# Calculated density of states near the Fermi level and defect formation energy of molybdenum vacancies

Using PBE+D3(BJ) in GPAW 26.7.0, density of states near the Fermi level and defect formation energy were calculated for 15 molybdenum vacancies, and the table gives the results.

```
crystal     crystal structure                                                                defect  DOS within 0.4 eV of the Fermi level (states/eV per atom)  defect formation energy (eV)
TaMo3S8                 P-6m2                            Mo vacancy (site 1 of 2), cell of 35 atoms                                                      0.400                           6.9
NbWMo2S8                 P3m1                            Mo vacancy (site 2 of 2), cell of 35 atoms                                                      0.428                           6.9
TaMoS4                  P-6m2                                          Mo vacancy, cell of 23 atoms                                                      0.684                           6.9
VMoSe2S2                P-6m2                                          Mo vacancy, cell of 23 atoms                                                      0.647                           6.8
TaMo3Se2S6               P3m1                            Mo vacancy (site 3 of 3), cell of 35 atoms                                                      0.398                           6.8
TaMoTeS3                 P3m1                                          Mo vacancy, cell of 23 atoms                                                      0.793                           6.5
Ta2Mo2SeS7               P3m1                            Mo vacancy (site 2 of 2), cell of 35 atoms                                                      0.398                           6.2
NbMo2SnS8               P-6m2                                          Mo vacancy, cell of 35 atoms                                                      0.388                           6.2
ZrMo3S8                  Pmm2                            Mo vacancy (site 1 of 3), cell of 23 atoms                                                      0.483                           6.2
NbMoS4                  P-6m2  Mo vacancy, +3% biaxial strain in the (0001) plane, cell of 23 atoms                                                      0.553                           5.8
NbMo3SeS7                P3m1                            Mo vacancy (site 1 of 3), cell of 35 atoms                                                      0.375                           5.8
TiMoSe2S2                P3m1                   Mo vacancy (next to 3 S and 3 Se), cell of 35 atoms                                                      0.496                           5.7
TiWMo2Se8               P-6m2                                          Mo vacancy, cell of 35 atoms                                                      0.440                           5.5
TaMoSe4                 P-6m2                                          Mo vacancy, cell of 23 atoms                                                      0.704                           5.2
TiMo3Te4S4               P3m1                   Mo vacancy (next to 3 S and 3 Te), cell of 35 atoms                                                      0.555                           4.0
```

The density of states near the Fermi level does not follow the defect formation energy in any clear way across these crystals. Of the crystals in the table, the Mo vacancy in TaMoTeS3 has the highest density of states near the Fermi level, 0.793 states/eV per atom, and the Mo vacancy in NbMo3SeS7 the lowest density of states near the Fermi level, 0.375 states/eV per atom. A clear contrast appears between the Mo vacancy in NbWMo2S8 and the Mo vacancy in VMoSe2S2: nearly equal in defect formation energy (6.9 eV, 6.8 eV), they differ in density of states near the Fermi level (0.428 states/eV per atom, 0.647 states/eV per atom). The defects are neutral, and their energies are for atoms exchanged with the pure elements.